Using Quantum ESPRESSO 7.5 with PBEsol, we computed the Young's modulus, lattice parameter c and minimum direct gap of 14 crystals with the wurtzite structure. The results are listed in the table.

```
crystal  Young's modulus (GPa)  c (Å)  minimum direct gap (eV)
AlN                     298.96   4.99                     4.08
BeSe                    130.43   5.96                     4.00
SiC                     432.91   5.05                     3.86
MgO                     109.54   5.02                     3.38
MgS                      48.28   6.42                     3.31
BeTe                    100.42   6.52                     2.77
BP                      371.80   5.27                     2.69
MgSe                     39.42   6.78                     2.53
MgTe                     30.34   7.41                     2.39
ZnS                      88.93   6.20                     2.15
GaN                     270.74   5.18                     1.92
AgCl                      7.10   6.69                     1.05
AlSb                     72.51   7.14                     0.97
CuBr                     34.16   6.49                     0.45
```

The highest Young's modulus in the table was found for SiC, at 432.91 GPa, while the lowest Young's modulus was that of AgCl, at 7.10 GPa. I found that a larger lattice parameter c usually went together with a lower Young's modulus.

An exception to this was BP: its lattice parameter c (5.27 Å) was larger than that of MgO (5.02 Å), but its Young's modulus (371.80 GPa) was higher than that of MgO (109.54 GPa). A second departure from the tendency appeared for AlSb against CuBr. The larger lattice parameter c belonged to AlSb (7.14 Å, compared with 6.49 Å for CuBr), but the Young's modulus we calculated for AlSb (72.51 GPa) is higher than that for CuBr (34.16 GPa). For the 4 crystals that contain magnesium, the mean Young's modulus came to 56.90 GPa, compared with 180.80 GPa for all the others. The series MgO 109.54 GPa, MgS 48.28 GPa, MgSe 39.42 GPa, MgTe 30.34 GPa replaced one element by the member below it in the same group, and each replacement lowered the Young's modulus.